## Table of Debye temperature, bulk modulus, volume per atom and minimum optical phonon frequency for crystals of space group R3m

The table covers 11 crystals of space group R3m. For each one it lists the Debye temperature, bulk modulus, volume per atom and minimum optical phonon frequency, as calculated in UPET with PET-OMat-S.

```
crystal      elastic Debye temperature (K)  bulk modulus (GPa)  volume per atom (Å³)  min. optical phonon at Γ (cm⁻¹)
NbSiC2                              580.34                 184                 12.47                              150
AlFeAs2O6                           390.63                  90                 12.54                               70
ZrWMoC2                             469.81                 219                 12.90                              108
Al2NiCu4Ag                          293.11                 133                 12.97                               68
Be5Hg2TeS6                          324.44                  66                 18.75                               15
Ga7As3P4                            366.37                  67                 22.08                               38
Al2In3P5                            351.29                  67                 24.07                               42
Zn3Hg2Se3S2                         216.91                  53                 24.91                               23
ZnInAsSe                            240.37                  50                 26.89                               44
AlCdSbS                             247.07                  47                 28.13                               44
ZnCdTe2                             179.00                  37                 32.89                               33
```

Compare Debye temperature and volume per atom and you find that the higher the Debye temperature, the smaller the volume per atom, in most but not all cases. Ga7As3P4 and Al2NiCu4Ag run against this: Ga7As3P4 has the higher Debye temperature (366.37 K against 293.11 K), yet its volume per atom is larger (22.08 Å³ against 12.97 Å³). Look also at AlCdSbS and Zn3Hg2Se3S2. The Debye temperature is higher for AlCdSbS, with 247.07 K against 216.91 K for Zn3Hg2Se3S2. The volume per atom of AlCdSbS, however, is larger: 28.13 Å³ for AlCdSbS against 24.91 Å³ for Zn3Hg2Se3S2.